# The maximum gap near the Fermi level and distance to the site's neighbours of some chlorine-doped crystals

The table gives calculated values for 16 chlorine-doped crystals. It shows the maximum gap near the Fermi level and distance to the site's neighbours. We used PBEsol in Quantum ESPRESSO 7.5 for all of them.

| crystal | crystal structure | defect | max. gap near the Fermi level (eV) | mean distance to neighbours (Å) |
|---|---|---|---|---|
| AlF3 | R-3c | Cl-doped, cell of 32 atoms | 5.9 | 2.192 |
| Au2O3 | Fdd2 | Cl-doped, cell of 30 atoms | 0.6 | 2.300 |
| AlInO3 | R-3 | Cl-doped, cell of 40 atoms | 2.3 | 2.345 |
| TiO2 | P4_2/mnm | Cl-doped, cell of 24 atoms | 1.9 | 2.370 |
| MgZnO2 | R-3m | Cl-doped, cell of 28 atoms | 2.3 | 2.419 |
| HfSO | P2_13 | Cl-doped, cell of 24 atoms | 2.3 | 2.432 |
| ScZnInO4 | R3m | Cl-doped, cell of 28 atoms | 1.8 | 2.441 |
| SbAsO4 | – | Cl-doped, sheet, cell of 24 atoms | 1.5 | 2.450 |
| SnO2 | P4_2/mnm | Cl-doped, cell of 24 atoms | 0.4 | 2.471 |
| ScTaO4 | I-4m2 | Cl-doped, cell of 30 atoms | 2.9 | 2.498 |
| BaGeP2O8 | C2/m | Cl-doped, cell of 36 atoms | 2.4 | 2.620 |
| TaCu3S4 | P-43m | Cl-doped, cell of 32 atoms | 1.6 | 2.641 |
| CdHgS2 | P3m1 | Cl-doped, cell of 36 atoms | 0.2 | 2.854 |
| K2O | antifluorite | Cl-doped, cell of 24 atoms | 1.4 | 3.080 |
| Cs3CuO | P6_3/mmc | Cl-doped, cell of 30 atoms | 1.7 | 3.260 |
| KBr | CsCl type | Cl-doped, cell of 32 atoms | 4.0 | 3.343 |

In the table, the distance to the site's neighbours ranges from 2.192 Å for Cl-doped AlF3 to 3.343 Å for Cl-doped KBr. So Cl-doped KBr has the largest distance to the site's neighbours and Cl-doped AlF3 the smallest distance to the site's neighbours. We see no clear link between the distance to the site's neighbours and the maximum gap near the Fermi level here. The distance to the site's neighbours of Cl-doped SnO2 (2.471 Å) is close to that of Cl-doped ScTaO4 (2.498 Å). The maximum gap near the Fermi level is not close, though. It is 0.4 eV for Cl-doped SnO2 and 2.9 eV for Cl-doped ScTaO4.